Below are band gap, density and mean nearest-neighbour distance of 17 crystals that contain oxygen. None of the values is measured. They were computed in CP2K with PBEsol. The formula determines the mean atomic mass. No calculation was involved.

```
crystal             band gap (eV)  mean atomic mass (u)  density (g/cm³)  mean nearest-neighbour distance (Å)
SnSiO4 (P2_1)                2.77                    35              3.3                                1.749
NbAlO4 (C2/m)                3.50                    31              4.3                                1.868
ZrMoO5 (Pm)                  0.68                    38              4.7                                1.888
KAlRu2O6 (Imm2)              0.00                    36              5.6                                1.924
PtO2 (Pnnm)                  0.58                    76             11.7                                2.011
BaNbAl2O6 (I-42m)            0.00                    38              5.9                                2.025
CaTa2SnO7 (Imma)             1.17                    58              7.2                                2.053
La2TiRuO6 (P4/mmm)           0.00                    52              7.1                                2.096
SrTi2SnO6 (P4/mmm)           0.88                    40              5.5                                2.119
SnPbO3 (R3m)                 0.78                    75              8.6                                2.137
NbO2 (fluorite)              0.00                    42              6.8                                2.151
ZrTiPb2O6 (Fm-3m)            2.17                    65              8.1                                2.157
Sr2ZrO4 (I4/mmm)             3.17                    47              5.1                                2.166
BaSrHf2O6 (Fm-3m)            3.60                    68              8.0                                2.233
InAgTeO (P3m1)               0.00                    92              6.8                                2.369
Ca3InO (Pm-3m)               0.00                    50              3.7                                2.626
La3MgO (Pm-3m)               0.00                    91              5.7                                2.759
```

Of the crystals listed, 3 contain strontium. On average, their band gap is 2.55 eV. For the others it is 0.83 eV. In this set, the mean nearest-neighbour distance does not follow the band gap in any clear way.